I calculated the lattice parameter a and bulk modulus of 14 crystals of space group R-3 that contain oxygen with PBEsol in Quantum ESPRESSO, and the table below lists the results.

```
crystal   a (Å)  bulk modulus (GPa)
ZnSiO3     4.76               206.6
Y2ScAlO6   5.46               155.4
Al2O3      4.82               197.5
GaInO3     5.23               190.2
Hf3GeO8    7.00               256.2
Al3InO6    4.94               171.1
Li2SbPO6   4.87               179.2
Si3GeO8    6.46               309.5
CaZnC2O6   4.81               103.0
ZrCu2WO6   5.19               220.9
CdTiO3     5.23               166.7
ScInO3     5.40               177.6
La2O3      6.23                93.4
MgCdC2O6   4.80               107.3
```

I see no clear relation between the bulk modulus and the lattice parameter a in this table.

Keep in mind that calculations of this kind do not establish that the crystals can be made. Some exist only on paper.